# Calculated band gaps for crystals of four elements

We calculate the band gaps of 13 crystals of four elements with HSE06@PBE, running GPAW, and collect the results in this table. Before these calculations, we relax all crystal structures with PBEsol. Unlike the other columns, the mean atomic mass follows from the formula rather than from the calculations.

```
crystal             mean atomic mass (u)  band gap (eV)
CaBeSeS (P3m1)                      40.0          2.541
Al2GaInO6 (P-3m1)                   33.5          4.381
Hf4SiGeN8 (C2/m)                    66.2          1.997
Cs2TeI3Br3 (R3m)                   112.6          2.155
CsPbIBr2 (Amm2)                    125.4          2.100
LiGeNO (Pca2_1)                     27.4          5.019
Cs2MgCdBr6 (P-6m2)                  88.2          4.399
CaMg2BiAs (P3m1)                    74.5          1.201
Ca2Ga2HgO6 (R-3m)                   46.9          2.125
Ag2GePbS4 (Fmm2)                    78.0          1.743
Si2As3PO14 (P1)                     26.8          4.707
Li2TaNbO6 (Amm2)                    38.4          5.398
GePbBi2Te5 (P1)                    148.4          0.563
```

- GePbBi2Te5 shows the smallest band gap (0.563 eV), while Li2TaNbO6 shows the largest (5.398 eV).
- A larger band gap generally goes with a lower mean atomic mass in this table.
- Cs2MgCdBr6 and Ca2Ga2HgO6 run against this tendency: Cs2MgCdBr6 has the larger band gap (4.399 eV against 2.125 eV), yet its mean atomic mass is higher (88.2 u against 46.9 u).
- Cs2TeI3Br3 and Hf4SiGeN8 give another counterexample. Compared with Hf4SiGeN8, Cs2TeI3Br3 shows a larger band gap (2.155 eV versus 1.997 eV) together with a higher mean atomic mass (112.6 u versus 66.2 u).
- The 5 crystals that contain oxygen have a mean band gap of 4.326 eV. The others average 2.087 eV.